# Density and volume per atom: calculated values for crystals that contain lead

The 14 crystals that contain lead in this table are compared by density and volume per atom. The calculations used revPBE and were run in VASP. The mean atomic mass follows from the formula of each crystal and therefore does not depend on the calculations.

```
crystal     structure  density (g/cm³)  volume per atom (Å³)  mean atomic mass (u)
Hg2PbSe2S       P-3m1            8.546                  25.9                133.06
Si3Pb3N8         R-3m            8.017                  12.1                 58.42
SnPbBiSb          R3m            7.606                  35.8                164.16
CaPb2        P6_3/mmc            7.372                  34.1                151.49
Ba2TiPbO6      P4/mmm            6.831                  15.2                 62.57
CdPb3S4          Pmmm            6.821                  26.2                107.78
Cd2PbSe2S       P-3m1            6.808                  25.3                103.67
SnPbBiAs          R3m            6.714                  37.7                152.45
VSnPbC           Pmm2            6.705                  24.1                 97.22
SnPb2SeS2        P3m1            6.679                  28.0                112.70
GePb2SeS2        P3m1            6.544                  26.6                105.02
Ge2Sn3Pb         P3m1            5.679                  34.5                118.10
Mg2PbSe2S       P-3m1            5.301                  23.3                 74.30
Ca2MgGe2Pb      P-4m2            4.242                  29.8                 76.15
```

The volume per atom is largest for SnPbBiAs (37.7 Å³) and smallest for Si3Pb3N8 (12.1 Å³). Sorted by volume per atom, the crystals fall roughly into the same order by mean atomic mass. A larger volume per atom usually comes with a higher mean atomic mass. Ca2MgGe2Pb and Hg2PbSe2S run against this tendency. Although the volume per atom of Ca2MgGe2Pb is larger, 29.8 Å³ as against 25.9 Å³, its mean atomic mass (76.15 u) is lower than that of Hg2PbSe2S (133.06 u).